## Crystals of space group I4/mmm and their computed mean nearest-neighbour distance, bulk modulus and elastic constant C33

For 10 crystals of space group I4/mmm, we calculated mean nearest-neighbour distance, bulk modulus and elastic constant C33 with PBEsol as implemented in VASP 6.6.1, and the results are collected below.

```
crystal,mean nearest-neighbour distance (Å),bulk modulus (GPa),C33 (GPa)
Rb2HgO2,2.287,28.2,79.89
ZnPb2TeSe2,2.805,51.7,115.49
Pb5Se3S2,2.967,56.0,142.18
Sn4PbS5,2.841,61.2,151.38
Au3Sn,2.954,128.1,153.47
ScNi2Ge2,2.440,135.8,213.08
YNi2P2,2.386,162.0,267.30
Sc3GaN4,2.197,210.5,374.10
Zr2TiC3,2.216,238.7,508.24
Zr2Hf3N5,2.238,282.8,608.76
```

The elastic constant C33 runs from 79.89 GPa for Rb2HgO2 up to 608.76 GPa for Zr2Hf3N5. The order by bulk modulus matches the order by elastic constant C33 exactly, for all entries. A mean elastic constant C33 of 136.35 GPa holds for the 3 crystals that contain lead, while the rest average 314.98 GPa.